The table lists defect formation energy, gap between filled and empty levels and maximum shift of a host atom for 10 point defects in crystals that contain aluminium, calculated with r2SCAN in VASP.

<table>
<tr><th>crystal</th><th>crystal structure</th><th>defect</th><th>defect formation energy (eV)</th><th>gap between filled and empty levels (eV)</th><th>max. shift of a host atom (Å)</th></tr>
<tr><td>Sc4AlN5</td><td>C2/m</td><td>N vacancy (next to 1 Al and 5 Sc), cell of 29 atoms</td><td>3.950</td><td>0.000</td><td>0.14</td></tr>
<tr><td>Sc3AlN4</td><td>P-43m</td><td>N vacancy, cell of 31 atoms</td><td>4.403</td><td>0.143</td><td>0.11</td></tr>
<tr><td>Al2GaInN4</td><td>I-4</td><td>Ga vacancy, cell of 39 atoms</td><td>7.178</td><td>0.414</td><td>0.27</td></tr>
<tr><td>AlIn2N3</td><td>P3m1</td><td>N vacancy (site 4 of 6), cell of 35 atoms</td><td>2.533</td><td>0.000</td><td>0.20</td></tr>
<tr><td>Sc2AlIn3N6</td><td>Pm</td><td>N vacancy (next to 2 Al, 3 In and 1 Sc), cell of 23 atoms</td><td>2.894</td><td>0.000</td><td>0.19</td></tr>
<tr><td>Al4SbAs2P</td><td>I-4</td><td>As vacancy (site 2 of 2), cell of 31 atoms</td><td>4.222</td><td>0.298</td><td>0.25</td></tr>
<tr><td>Al4GaSb2As3</td><td>Imm2</td><td>Al interstitial, cell of 31 atoms</td><td>3.022</td><td>0.000</td><td>0.26</td></tr>
<tr><td>AlBN2</td><td>R3m</td><td>B-on-Al antisite, cell of 64 atoms</td><td>0.273</td><td>3.654</td><td>0.19</td></tr>
<tr><td>AlP</td><td>wurtzite</td><td>P-on-Al antisite, cell of 36 atoms</td><td>1.932</td><td>0.652</td><td>0.06</td></tr>
<tr><td>YAlO3</td><td>Imma</td><td>Y vacancy, cell of 39 atoms</td><td>13.575</td><td>0.050</td><td>0.16</td></tr>
</table>

In this set, the gap between filled and empty levels does not follow the defect formation energy in any clear way. The defect energies assume neutral defects and atoms exchanged with the pure elements.